# The density and volume per atom of crystals of space group P4/mmm from calculation

This table holds calculated density and volume per atom for 7 crystals of space group P4/mmm. The calculations used PBEsol and were run in the unnamed code. I did not calculate the mean atomic mass. It comes directly from the chemical formula.

```
crystal    mean atomic mass (u)  density (g/cm³)  volume per atom (Å³)
Li4SO                        13            1.839                11.413
CaCdF4                       38            4.806                13.157
SrZnF4                       38            4.873                13.007
Ca6GeSnO2                    46            3.657                21.062
Al2CuRh                      55            7.022                13.031
LiCdPd6                      95           10.697                14.706
Sb                          122            7.049                28.683
```

Where the mean atomic mass is higher, the volume per atom is mostly larger too. An exception to this is Al2CuRh. Its mean atomic mass (55 u) is higher than that of CaCdF4 (38 u), yet its volume per atom (13.031 Å³) is smaller than the 13.157 Å³ of CaCdF4. The largest volume per atom in the table belongs to Sb (28.683 Å³), the smallest to Li4SO (11.413 Å³).